This entry records calculated effective electron mass, minimum direct gap and volume per atom for 9 crystals that contain cadmium. All values were obtained with optB88-vdW as implemented in SIESTA 5.4.2.

\begin{tabular}{lrrrr}
\hline
crystal & structure & electron mass (mₑ) & minimum direct gap (eV) & volume per atom (Å³) \\
\hline
ZnCd2Cl6 & C2/m & 0.4 & 3.8 & 23.1 \\
Sc4ZnCdO8 & F-43m & 0.4 & 3.0 & 12.7 \\
KCdCl3 & cubic perovskite & 0.2 & 2.3 & 28.6 \\
ZnGa4CdO8 & F-43m & 0.2 & 1.9 & 11.4 \\
Zn4CdSe2S3 & R3m & 0.1 & 1.3 & 22.3 \\
MgCdTe2 & P3m1 & 0.1 & 1.3 & 35.3 \\
ZnCd3S4 & Cm & 0.1 & 1.2 & 24.6 \\
Zn2Cd3HgS6 & P3m1 & 0.1 & 0.7 & 24.3 \\
Cd7Se3S4 & R3m & 0.1 & 0.6 & 27.6 \\
\hline
\end{tabular}

There is a general tendency for the effective electron mass to be larger in crystals whose minimum direct gap is larger. For the 4 entries that contain sulfur, the minimum direct gap averages 0.9 eV. The remaining entries average 2.5 eV. Of the crystals in the table, ZnCd2Cl6 has the largest minimum direct gap (3.8 eV) and Cd7Se3S4 the smallest (0.6 eV).